**Table of minimum direct gap and mean nearest-neighbour distance for crystals that contain cadmium**

The table below lists the minimum direct gap and mean nearest-neighbour distance of 17 crystals that contain cadmium, calculated with PBEsol in VASP.

<table>
<tr><th>crystal</th><th>minimum direct gap (eV)</th><th>mean nearest-neighbour distance (Å)</th></tr>
<tr><td>Zn4CdSe3S2 (R3m)</td><td>1.19</td><td>2.388</td></tr>
<tr><td>Zn6Cd2SeS7 (Cm)</td><td>1.41</td><td>2.352</td></tr>
<tr><td>Mg4CdS5 (R3m)</td><td>2.23</td><td>2.453</td></tr>
<tr><td>Ba2CdN2 (I4/mmm)</td><td>0.35</td><td>2.256</td></tr>
<tr><td>La2CdS4 (spinel)</td><td>1.01</td><td>2.667</td></tr>
<tr><td>CdPtCl6 (R-3)</td><td>1.44</td><td>2.363</td></tr>
<tr><td>Cd2H2BrClO2 (P3m1)</td><td>1.58</td><td>1.741</td></tr>
<tr><td>CdPbTe2 (P3m1)</td><td>1.29</td><td>2.880</td></tr>
<tr><td>CdHgS2 (Pmn2_1)</td><td>0.21</td><td>2.532</td></tr>
<tr><td>Mg6Cd2Se3S5 (P3m1)</td><td>1.34</td><td>2.483</td></tr>
<tr><td>CdPb3Te4 (C2/m)</td><td>1.00</td><td>3.100</td></tr>
<tr><td>Cd3HgS4 (P-4m2)</td><td>0.56</td><td>2.529</td></tr>
<tr><td>Ga2CdS4 (spinel)</td><td>1.63</td><td>2.464</td></tr>
<tr><td>Zn2Ga2CdO6 (R3m)</td><td>0.25</td><td>1.983</td></tr>
<tr><td>Zn2CdTe2Se (P3m1)</td><td>0.17</td><td>2.572</td></tr>
<tr><td>Cd6SeS5 (P-4m2)</td><td>0.86</td><td>2.537</td></tr>
<tr><td>V2ZnCdS7 (C2)</td><td>0.51</td><td>2.184</td></tr>
</table>

The mean nearest-neighbour distance and the minimum direct gap show no clear relation in this table. The mean nearest-neighbour distance ranges from 1.741 Å for Cd2H2BrClO2 to 3.100 Å for CdPb3Te4. Calculations of this kind do not show whether all of these crystals can be made. Some of them exist only on paper.